Calculated surface energy and mean nearest-neighbour distance of films that contain vanadium

This table gives calculated values, not measured ones: the surface energy and mean nearest-neighbour distance of 20 films that contain vanadium, obtained with SevenNet-l3i5 in SevenNet 0.13.0.

| crystal | crystal structure | film | surface energy (J/m²) | mean nearest-neighbour distance (Å) |
|---|---|---|---|---|
| VSbSe4(110) | Imma | 7.7 Å | 0.038 | 2.474 |
| V4GaS8(001) | F-43m | 14.4 Å | 0.279 | 2.298 |
| ScV2BrN2(11-20) | P-6m2 | 7.8 Å | 0.314 | 2.088 |
| VTl2CS(11-20) | P-6m2 | 6.9 Å | 0.316 | 2.390 |
| Sr2ScVO6(100) | I4/m | 5.5 Å | 0.702 | 1.963 |
| VAu4(110) | I4/m | 9.2 Å | 0.819 | 2.766 |
| VSnO4(100) | Cmmm | 13.0 Å | 0.964 | 1.937 |
| TaVO4(100) | Cmmm | 6.6 Å | 1.095 | 1.897 |
| VWMoSi6(100) | Fmm2 | 4.5 Å | 1.345 | 2.587 |
| VPtSi(110) | half-Heusler | 6.2 Å | 1.397 | 2.461 |
| VO2(001) | rutile | 4.3 Å | 1.490 | 1.838 |
| NbV(010) | Cmmm | 4.6 Å | 1.697 | 2.545 |
| TiVC2(110) | P4/mmm | 6.3 Å | 1.757 | 2.081 |
| VNi2(110) | Immm | 10.2 Å | 1.785 | 2.482 |
| VMoN2(10-10) | P-3m1 | 7.2 Å | 1.900 | 2.065 |
| VSi2(0001) | P6_422 | 10.6 Å | 1.904 | 2.519 |
| VMn2Al(110) | Heusler | 6.1 Å | 2.233 | 2.484 |
| TaVN2(100) | Imm2 | 8.5 Å | 2.520 | 2.055 |
| NbVC(11-20) | P3m1 | 7.5 Å | 2.955 | 2.015 |
| ZrVWC2(11-20) | R3m | 4.6 Å | 3.058 | 2.056 |

VO2(001) marks the lower end of the mean nearest-neighbour distance values with 1.838 Å, and VAu4(110) the upper end with 2.766 Å. In this table, the mean nearest-neighbour distance and the surface energy show no clear relation. The mean nearest-neighbour distance hardly separates ScV2BrN2(11-20) (2.088 Å) from TaVN2(100) (2.055 Å), while the surface energy does: 0.314 J/m² against 2.520 J/m².